For 6 crystals that contain titanium we calculated the band gap, density and mean nearest-neighbour distance with vdW-DF2 in SIESTA 5.4.2, and the table collects the results. Keep in mind that the mean atomic mass comes from the formula, not from the calculations.

```
crystal	band gap (eV)	density (g/cm³)	mean atomic mass (u)	mean nearest-neighbour distance (Å)
TiVO4 (Cmmm)	0.00	4.15	27.13	1.9659
TiIrO4 (I-4m2)	0.00	6.51	50.68	2.0135
TiIrRu2O8 (P2/m)	0.00	6.91	47.52	2.0088
Ba3Ti2SnO9 (Pmm2)	1.12	5.79	51.36	2.1654
Sr2ZrTiO6 (Pmna)	1.91	4.89	41.03	2.1565
Hf3TiO8 (C2/m)	2.23	7.74	59.28	2.0584
```

The mean nearest-neighbour distance and the band gap mostly go up together here. Where the mean nearest-neighbour distance is larger, the band gap is usually larger too. Not every pair fits. For Ba3Ti2SnO9 the mean nearest-neighbour distance is 2.1654 Å and for Hf3TiO8 it is 2.0584 Å, so Ba3Ti2SnO9 is ahead there. Its band gap, however, is smaller: 1.12 eV for Ba3Ti2SnO9, 2.23 eV for Hf3TiO8.